# Maximum atomic spin moment and gap between filled and empty levels across point defects in crystals that contain oxygen

The table lists maximum atomic spin moment and gap between filled and empty levels for 13 point defects in crystals that contain oxygen. All values were calculated with r2SCAN in VASP 6.6.1. Before these calculations, each structure was relaxed with PBEsol.

| crystal | crystal structure | defect | max. spin moment of an atom (μB) | gap between filled and empty levels (eV) |
|---|---|---|---|---|
| SnSiO4 | P2_1 | N-doped, cell of 24 atoms | 0.62 | 2.09 |
| NaAs3H2O9 | P-1 | As vacancy (site 1 of 3), cell of 29 atoms | 0.87 | 1.92 |
| CuCrO2 | C2/m | Co-doped, cell of 32 atoms | 2.81 | 1.46 |
| MnO | R-3m | O vacancy, −3.6% biaxial strain in the (0001) plane, cell of 27 atoms | 4.43 | 1.24 |
| Li8HfO6 | R-3 | 16.7% N | 0.55 | 1.21 |
| MgSe2O5 | Pbcn | In-doped, cell of 32 atoms | 0.26 | 0.62 |
| TiWO5 | Cc | Ta-doped, cell of 28 atoms | 0.26 | 0.04 |
| LuAlO3 | R3c | Lu vacancy, cell of 39 atoms | 0.44 | 0.00 |
| TiSi2O6 | C222 | 16.7% N | 0.57 | 0.00 |
| Al3GaO6 | R3 | Cd-doped, cell of 40 atoms | 0.12 | 0.00 |
| Sc2GaInO6 | R3 | Cd-doped, cell of 40 atoms | 0.12 | 0.00 |
| GeSn3O8 | Pmmm | Sn vacancy (site 1 of 3), cell of 23 atoms | 0.47 | 0.00 |
| NaInO2 | R-3m | Na vacancy, cell of 27 atoms | 0.09 | 0.00 |

Crystals with a larger maximum atomic spin moment tend to have a larger gap between filled and empty levels. Exceptions exist. Take TiSi2O6 with 16.7% N: its maximum atomic spin moment, 0.57 μB, is larger than that of In-doped MgSe2O5, 0.26 μB. Yet its gap between filled and empty levels, 0.00 eV, is smaller than that of In-doped MgSe2O5, 0.62 eV. A further exception: the O vacancy in MnO has a larger maximum atomic spin moment than N-doped SnSiO4 (4.43 μB vs. 0.62 μB), but its gap between filled and empty levels is smaller (1.24 eV vs. 2.09 eV).